Listed are 11 crystals of space group Cm that contain phosphorus together with their band gaps. The values were calculated in GPAW 26.7.0 with LDA. The crystal structures had been relaxed with PBE before these calculations were performed. No calculation enters the mean atomic mass, which is determined by the formula of each crystal.

\begin{tabular}{lrr}
\hline
crystal & band gap (eV) & mean atomic mass (u) \\
\hline
TaNbAs3P & 0.000 & 88 \\
Ga6PN5 & 0.000 & 43 \\
AlGa5P2N4 & 0.000 & 41 \\
Al2Ga4SbPN4 & 0.000 & 45 \\
TaNbAsP & 0.000 & 95 \\
Al2GaBP4 & 0.290 & 32 \\
AlGaIn2As2P2 & 0.406 & 67 \\
Ga2InP3 & 0.611 & 58 \\
Ga5AsP4 & 1.087 & 55 \\
Al2GaAs2P & 1.402 & 51 \\
Al5InP6 & 1.612 & 36 \\
\hline
\end{tabular}

The mean atomic mass does not appear to follow the band gap in any systematic way for the crystals listed here.